For 10 crystals of space group P-62m that contain phosphorus, the table reports the lattice parameter a, elastic constant C33 and maximum zone-centre phonon frequency without LO shift, computed at the MACE-MPA-0 level in MACE.

| crystal | a (Å) | C33 (GPa) | max. phonon at Γ, no LO shift (cm⁻¹) |
|---|---|---|---|
| BaLiP | 7.632 | 77.9 | 257.12 |
| Hf3P2S3 | 7.023 | 181.6 | 365.85 |
| NbGaP | 6.932 | 187.6 | 315.64 |
| TiGaP | 6.721 | 199.0 | 414.31 |
| VGaP | 6.527 | 156.5 | 401.88 |
| Ni6Sn2P | 6.526 | 139.7 | 414.34 |
| MnCuP | 6.005 | 122.2 | 321.19 |
| Nb6As5P | 5.920 | 418.5 | 274.45 |
| Ta6As5P | 5.846 | 403.7 | 292.27 |
| MnCoP | 5.812 | 246.3 | 391.31 |

These data do not suggest a clear dependence of the maximum zone-centre phonon frequency without LO shift on the elastic constant C33. Within the table, the maximum zone-centre phonon frequency without LO shift is highest for Ni6Sn2P, at 414.34 cm⁻¹, and lowest for BaLiP, at 257.12 cm⁻¹.